## Crystals that contain arsenic compared by volume per atom and linear thermal expansion coefficient at 300 K

Here are 8 crystals that contain arsenic with their volume per atom and linear thermal expansion coefficient at 300 K. The values come from PET-OMAD-S calculations run in UPET 0.3.1.

| crystal | structure | volume per atom (Å³) | linear thermal expansion at 300 K (×10⁻⁶/K) |
|---|---|---|---|
| LiBeAs | P4/nmm | 14.1 | 19 |
| CdAs2 | I4_122 | 24.8 | 7 |
| B2SbAs | R3m | 15.7 | 4 |
| Li4ZnCd3As4 | P-43m | 19.4 | 16 |
| CaNi2As2 | I4/mmm | 16.1 | 21 |
| K4ZnAs2 | R-3m | 35.5 | 29 |
| Al3BAs4 | R3m | 20.6 | 4 |
| RuAsS | P2_1/c | 15.9 | 6 |

In this set, knowing the volume per atom doesn't tell you much about the linear thermal expansion coefficient at 300 K. Compare CaNi2As2 (volume per atom 16.1 Å³, linear thermal expansion coefficient at 300 K 21 ×10⁻⁶/K) with RuAsS (volume per atom 15.9 Å³, linear thermal expansion coefficient at 300 K 6 ×10⁻⁶/K): close in the first, clearly apart in the second.